**Electron affinity and band gap of films with (010) faces that contain fluorine**

Here we look at 6 films with (010) faces that contain fluorine. For each one, PBEsol calculations in VASP 6.6.1 gave the electron affinity and band gap shown in the table.

```
crystal      crystal structure    film  electron affinity (eV)  band gap (eV)
CsHClF(010)               Ima2   6.9 Å                    1.63           5.14
BaZnF4(010)             Cmc2_1  21.8 Å                    2.67           4.57
CaHgF4(010)               Cmmm  11.1 Å                    5.23           1.84
PbF2(010)                 Pnma   7.7 Å                    2.24           4.38
LiInF4(010)               Pbcn   5.9 Å                    4.58           4.64
CaF2(010)                 Pnma   7.1 Å                    1.22           6.67
```

Crystals with a larger electron affinity mostly have a smaller band gap. An exception is LiInF4(010): its electron affinity is larger than that of PbF2(010) (4.58 eV against 2.24 eV), yet its band gap is larger (4.64 eV against 4.38 eV). The electron affinity ranges from 1.22 eV for CaF2(010) up to 5.23 eV for CaHgF4(010).